## Calculated band gap and volume per atom for crystals of space group Cmc2_1

Calculated band gap and volume per atom of 13 crystals of space group Cmc2_1. Method PBEsol, program VASP.

| crystal | band gap (eV) | volume per atom (Å³) |
|---|---|---|
| K2SiO3 | 3.9 | 16.66 |
| La2Zr2O7 | 3.7 | 14.58 |
| Mg3Ti2O7 | 2.9 | 10.04 |
| Mg2CdS3 | 2.6 | 23.24 |
| Zn3Se2S | 1.6 | 21.31 |
| Al3As2N | 1.5 | 17.59 |
| Mg2SbN3 | 1.4 | 13.56 |
| Al2InAs3 | 1.1 | 24.48 |
| K2Se3 | 0.6 | 29.25 |
| CsRbSe3 | 0.6 | 34.31 |
| PdAs | 0.0 | 16.95 |
| GaCuO2 | 0.0 | 11.41 |
| WMo2N3 | 0.0 | 9.86 |

Band gap and volume per atom show no clear relation in this table. The largest volume per atom belongs to CsRbSe3 at 34.31 Å³, the smallest volume per atom to WMo2N3 at 9.86 Å³. Mean volume per atom: 28.29 Å³ for the 3 crystals that contain selenium, 15.84 Å³ for the rest. PBEsol tends to give band gaps below the measured values.